HSE06 calculations in VASP supply the band gaps for the 11 crystals of space group I-4m2 that contain arsenic of this table. The geometries used here had been relaxed with r2SCAN. Unlike the other columns, the mean atomic mass follows directly from the formula.

```
crystal     mean atomic mass (u)  band gap (eV)
LuScAs2O8                   41.5            6.0
Al2CuAsSe2                  58.4            1.8
Al3Sb2As                    66.6            1.7
B3Sb2As                     58.5            1.3
Ga2BAsP2                    47.9            1.2
Ga3SbAs2                    80.1            0.9
GaIn2As2P                   80.0            0.9
Ga3Sb2As                    87.9            0.7
In2BAsP2                    62.9            0.7
In3SbAs2                   102.7            0.2
Ga2InBi2As                 124.5            0.0
```

The largest band gap is found for LuScAs2O8 and the smallest for Ga2InBi2As, with 6.0 eV and 0.0 eV. In most cases, a crystal with a larger band gap has a lower mean atomic mass. Al3Sb2As has a larger band gap than Ga2BAsP2 (1.7 eV against 1.2 eV). Its mean atomic mass, at 66.6 u, is nevertheless higher than the 47.9 u of Ga2BAsP2. Likewise, Ga3SbAs2 does not follow the tendency relative to In2BAsP2. Its band gap is larger (0.9 eV against 0.7 eV), and its mean atomic mass is nevertheless higher (80.1 u against 62.9 u). The series B3Sb2As 1.3 eV, Al3Sb2As 1.7 eV, Ga3Sb2As 0.7 eV changes a single element down its group, and the band gap changes direction along the way. A mean band gap of 0.5 eV holds for the 4 crystals that contain indium, and one of 1.9 eV for the others.